The table below lists the substitution energy, distance to the site's neighbours and change in volume per atom of 9 point defects in crystals that contain sulfur, calculated with MACE-MPA-0+D3(BJ) in MACE.

\begin{tabular}{lrrrrr}
\hline
crystal & crystal structure & defect & substitution energy (eV) & mean distance to neighbours (Å) & change in volume (\%) \\
\hline
Sn2SeS3 & Imm2 & Br-doped, cell of 24 atoms & -0.595 & 2.89 & 1.53 \\
MoSeS & P-6m2 & Nb-doped, cell of 24 atoms & -0.408 & 2.46 & 0.08 \\
Cd5SeS4 & Cm & Mn-doped, cell of 30 atoms & 0.061 & 2.46 & -1.08 \\
W2SeS3 & P-3m1 & Br-doped, cell of 36 atoms & 0.584 & 2.63 & 0.54 \\
ScAgP2S6 & P-31c & Hf-doped, cell of 40 atoms & 0.709 & 2.55 & 0.97 \\
W3MoS8 & P-6m2 & Cl-doped, cell of 36 atoms & 0.585 & 2.51 & 0.51 \\
WS2 & P6\_3/mmc & Rh-doped, cell of 24 atoms & 2.241 & 2.39 & 0.83 \\
GaInSeS & P3m1 & Zn-doped, cell of 32 atoms & 0.216 & 2.45 & 0.75 \\
BiSI & Pnma & Te-doped, cell of 24 atoms & 1.505 & 3.10 & -0.78 \\
\hline
\end{tabular}

In the table, Rh-doped WS2 has the highest substitution energy and Br-doped Sn2SeS3 the lowest, with values of 2.241 eV and -0.595 eV respectively. Comparing the distance to the site's neighbours with the substitution energy, we find no clear pattern connecting the two for these crystals. Splitting the table into the 5 crystals that contain selenium and those that do not, we find mean values of the substitution energy of -0.028 eV and 1.260 eV respectively.

Here the defects are neutral, and any atoms added or removed are exchanged with the pure elements when computing their energies.